For 10 crystals of four elements, we calculated band gaps with PBE0@PBE, using GPAW. The results are given in the following table. Before these calculations, all structures were relaxed with r2SCAN. Unlike the other columns, the mean atomic mass is taken from the formula and not from the calculations.

| crystal | structure | band gap (eV) | mean atomic mass (u) |
|---|---|---|---|
| Cd4TeSeS2 | Pm | 1.9 | 90.0 |
| Ca6Sb3Br2Cl | P31m | 2.7 | 66.8 |
| LaSn2BiO6 | R-3 | 2.8 | 68.1 |
| Mg3Zn2CdSe6 | P3m1 | 2.9 | 65.8 |
| AlAgSeS | Cc | 3.4 | 61.5 |
| Zr3SnPb2O9 | P4/mmm | 3.8 | 63.4 |
| HfNbNO3 | P2_1 | 4.8 | 55.6 |
| Ba3MgNb2O9 | P-3m1 | 5.4 | 51.1 |
| La2YAl3O9 | P-3m1 | 5.7 | 39.4 |
| Cs2CdSe2O6 | R-3m | 6.0 | 57.5 |

The largest band gap in the table belongs to Cs2CdSe2O6, at 6.0 eV, and the smallest to Cd4TeSeS2, at 1.9 eV. The band gap and the mean atomic mass tend to move in opposite directions: a larger band gap usually comes with a lower mean atomic mass. Not every pair follows the rule. For Cs2CdSe2O6 the band gap is 6.0 eV and for Ba3MgNb2O9 it is 5.4 eV, yet the mean atomic mass of Cs2CdSe2O6 (57.5 u) is higher than that of Ba3MgNb2O9 (51.1 u). Crystals that contain oxygen, of which there are 6, show a mean band gap of 4.8 eV, while the other crystals average 2.7 eV.